Calculated values of electron affinity, band gap and ionisation energy follow for 13 films that contain oxygen. Method: HSE06@PBE. Program: GPAW. Before these calculations, each structure was relaxed using PBEsol.

```
crystal,crystal structure,film,electron affinity (eV),band gap (eV),ionisation energy (eV)
ZrHfO4(010),Pc,10.1 Å,2.97,5.26,8.23
GeSnO4(001),P2_1/c,10.2 Å,6.03,2.63,8.66
ZrGeO4(100),Cmmm,13.1 Å,6.19,2.86,9.05
Ga2SiGeO7(010),Cm,4.1 Å,4.22,3.47,7.69
Li2O(111),–,"13 Å, Li at the surface",0.89,4.32,5.21
Si4AsN3O2(110),–,"9 Å, As at the surface",4.45,1.50,5.95
LiInO2(100),I4_1/amd,4.3 Å,3.39,3.20,6.59
BaTa2O6(100),Pbam,6.1 Å,2.09,4.77,6.86
PbGeO3(001),C2/m,6.7 Å,3.77,2.97,6.73
ZrO2(001),P2_1/c,7.8 Å,2.55,5.82,8.37
LaLuY2O6(010),–,"8 Å, Lu at the surface",1.70,4.09,5.79
La2O3(11-20),P-3m1,5.9 Å,1.05,3.74,4.79
Li2HfO3(010),C2/c,8.9 Å,1.92,4.83,6.75
```

Of the crystals listed, ZrO2(001) has the largest band gap (5.82 eV). The smallest belongs to Si4AsN3O2(110) (1.50 eV). Broadly, as the band gap rises here, the electron affinity falls. One exception: ZrHfO4(010) has a larger band gap than La2O3(11-20), 5.26 eV against 3.74 eV, but a larger electron affinity, 2.97 eV against 1.05 eV. ZrO2(001) and Li2O(111) give one more counter-example. With the larger band gap of the two, 5.82 eV against 4.32 eV, ZrO2(001) still has the larger electron affinity: 2.55 eV against 0.89 eV. Mean band gap: 2.98 eV for the 4 crystals that contain germanium, 4.17 eV for the rest.